Each row gives one of 14 crystals of two elements. The columns hold the formation energy, maximum zone-centre phonon frequency without LO shift, density and mean nearest-neighbour distance, as calculated with SevenNet-l3i5 in SevenNet.

```
crystal,structure,formation energy (eV/atom),"max. phonon at Γ, no LO shift (cm⁻¹)",density (g/cm³),mean nearest-neighbour distance (Å)
PdPt5,P-6m2,0.014,169.7,19.0,2.79
TiZn,CsCl type,-0.213,223.4,6.0,2.73
PdSe,NiAs type,-0.255,124.6,8.1,2.67
Cu3Au,Cu3Au type,-0.037,201.7,12.0,2.67
ZrCo3,Cu3Au type,-0.222,235.2,8.4,2.65
AlMo2,fluorite,0.649,364.9,6.6,2.62
VGa3,Pm-3n,0.019,262.3,6.8,2.59
NbFe3,Fm-3m,-0.111,253.1,8.4,2.56
Ni2Pd,P-6m2,0.070,302.9,9.9,2.53
NiPd,Pmmn,0.050,257.3,10.4,2.52
Co2Ir,P-3m1,0.030,376.8,13.9,2.50
Ta8C5,R-3m,-0.599,623.5,14.5,2.19
Si7C9,P3m1,0.433,1102.2,3.1,1.76
Si5C7,P3m1,0.443,1148.0,3.2,1.76
```

Where the maximum zone-centre phonon frequency without LO shift is higher, the mean nearest-neighbour distance is mostly smaller. AlMo2 and NiPd do not fit the tendency. The maximum zone-centre phonon frequency without LO shift is 364.9 cm⁻¹ for AlMo2 and 257.3 cm⁻¹ for NiPd. The mean nearest-neighbour distance is 2.62 Å for AlMo2 and 2.52 Å for NiPd, so the mean nearest-neighbour distance of AlMo2 is larger. Of all entries, Si5C7 shows the highest maximum zone-centre phonon frequency without LO shift (1148.0 cm⁻¹). The lowest maximum zone-centre phonon frequency without LO shift belongs to PdSe (124.6 cm⁻¹).